# Progress table: electron affinity and minimum direct gap of films with (11-20) faces

Below are the electron affinity and minimum direct gap for 6 films with (11-20) faces. I obtained every value from PW91 calculations run in GPAW 26.7.0. Before these calculations, the structures had been relaxed with PBEsol.

```
crystal	crystal structure	film	electron affinity (eV)	minimum direct gap (eV)
GaAlAs2(11-20)	R3m	18.0 Å	4.11	1.129
ZnHgSeS(11-20)	R3m	6.1 Å	4.33	1.362
LiTaO3(11-20)	R3c	5.1 Å	2.55	3.788
ScGaN2(11-20)	P3m1	10.1 Å	2.47	1.970
BeO(11-20)	wurtzite	10.8 Å	1.35	6.038
TiSiC2(11-20)	P3m1	6.5 Å	3.44	0.851
```

As far as I can see, the minimum direct gap tends to run against the electron affinity: where the electron affinity is larger, the minimum direct gap is usually smaller. The trend does not hold for ZnHgSeS(11-20) and TiSiC2(11-20). Although the electron affinity of ZnHgSeS(11-20) is larger (4.33 eV compared with 3.44 eV), its minimum direct gap of 1.362 eV is larger than the 0.851 eV of TiSiC2(11-20). The minimum direct gap ranges from 0.851 eV for TiSiC2(11-20) to 6.038 eV for BeO(11-20).